## Crystals that contain lanthanum: density, density of states near the Fermi level and mean nearest-neighbour distance

For 10 crystals that contain lanthanum, the table gives density, density of states near the Fermi level and mean nearest-neighbour distance. The values come from revPBE calculations that I run in SIESTA. I include the mean atomic mass for comparison, but it comes straight from the formula, not from the calculations.

```
crystal     structure  density (g/cm³)  mean atomic mass (u)  DOS within 0.2 eV of the Fermi level (states/eV per atom)  mean nearest-neighbour distance (Å)
LaPb3      Cu3Au type             9.73                190.13                                                       0.69                                 3.58
LaHg        CsCl type             9.46                169.75                                                       1.36                                 3.38
LaBi        rock salt             7.64                173.94                                                       0.14                                 3.36
LaCo2Ge2       I4/mmm             7.52                 80.41                                                       0.99                                 2.56
LaInBi         I4_1md             7.43                154.24                                                       0.54                                 3.19
LaMgAlAu        F-43m             6.79                 96.79                                                       0.43                                 3.13
LaInSb         I4_1md             6.36                125.16                                                       0.44                                 3.11
LaGa2          P6/mmm             6.19                 92.79                                                       0.53                                 2.81
LaYTi2O6        Fm-3m             5.66                 41.95                                                       0.44                                 2.14
CaLa2CrO6         R-3             5.64                 46.59                                                       0.59                                 2.08
```

CaLa2CrO6 has the lowest density, 5.64 g/cm³, and LaPb3 the highest, 9.73 g/cm³. On the whole, the density rises with the mean nearest-neighbour distance: where the mean nearest-neighbour distance is larger, the density tends to be higher too. LaMgAlAu and LaCo2Ge2 go against this: LaMgAlAu has the larger mean nearest-neighbour distance (3.13 Å against 2.56 Å), yet its density is lower, 6.79 g/cm³ against 7.52 g/cm³. Calculations with revPBE usually give slightly larger volumes than measured, and the densities end up slightly too low.